For 7 films with (110) faces we calculated the electron affinity, ionisation energy and minimum direct gap with TASK, using VASP. The results are collected in the table below. Structural relaxation was done separately, with HSE06, ahead of the calculations reported here.

```
crystal        crystal structure    film  electron affinity (eV)  ionisation energy (eV)  minimum direct gap (eV)
ScTaO4(110)                 P2/c   3.7 Å                   2.183                    7.11                      5.0
Sr2SnO4(110)                Cmce  13.0 Å                   1.204                    5.27                      4.1
HC2N3(110)                Cmc2_1  11.6 Å                   2.920                    6.67                      4.1
ZnMoO4(110)                 P2/c  10.8 Å                   5.213                    8.39                      3.4
Sr2MgSb2(110)             Cmc2_1   9.2 Å                   1.033                    2.88                      1.9
CuBSe2(110)                I-42d   7.4 Å                   3.393                    5.06                      1.7
Ba3ZnN2O(110)             P4/mmm  14.4 Å                   0.603                    1.88                      1.3
```

In most rows, a larger electron affinity is paired with a higher ionisation energy. Treat this as a tendency, not a rule. When CuBSe2(110) and ScTaO4(110) are compared, the tendency is reversed: CuBSe2(110) has the larger electron affinity, 3.393 eV against 2.183 eV, yet its ionisation energy is lower, 5.06 eV against 7.11 eV. The largest electron affinity in the table belongs to ZnMoO4(110), and the smallest electron affinity belongs to Ba3ZnN2O(110).